Sheets that contain sulfur: minimum direct gap and energy above the bulk

For 10 sheets that contain sulfur, we calculated minimum direct gap and energy above the bulk with LDA in CP2K. The results are in the table.

\begin{tabular}{lrrr}
\hline
crystal & form & minimum direct gap (eV) & energy above the bulk (J/m²) \\
\hline
GeSeS & single layer & 0.71 & 0.2 \\
GaInS2 & 4 layers & 0.75 & 0.2 \\
Sn3Se4S2 & single layer & 0.79 & 0.2 \\
TiSn4S10 & single layer & 0.93 & 0.3 \\
BiSb3Te3S3 & single layer & 1.02 & 0.4 \\
Ga2SeS & 3 layers & 1.36 & 0.2 \\
Mo4Te2SeS5 & single layer & 1.49 & 0.3 \\
Mo2SeS3 & single layer & 1.78 & 0.3 \\
Mo3SeS5 & single layer & 1.84 & 0.3 \\
ZrPbS2F2 & single layer & 2.07 & 0.6 \\
\hline
\end{tabular}

The minimum direct gap is largest for ZrPbS2F2, with 2.07 eV, and smallest for GeSeS, with 0.71 eV. The energy above the bulk and the minimum direct gap mostly go together: a higher energy above the bulk usually means a larger minimum direct gap.

The trend fails for BiSb3Te3S3 and Mo2SeS3. BiSb3Te3S3 has the higher energy above the bulk of the two, 0.4 J/m² against 0.3 J/m². Still, its minimum direct gap is smaller, at 1.02 eV against 1.78 eV. The 3 crystals that contain molybdenum have a mean minimum direct gap of 1.70 eV. For the others, the mean is 1.09 eV.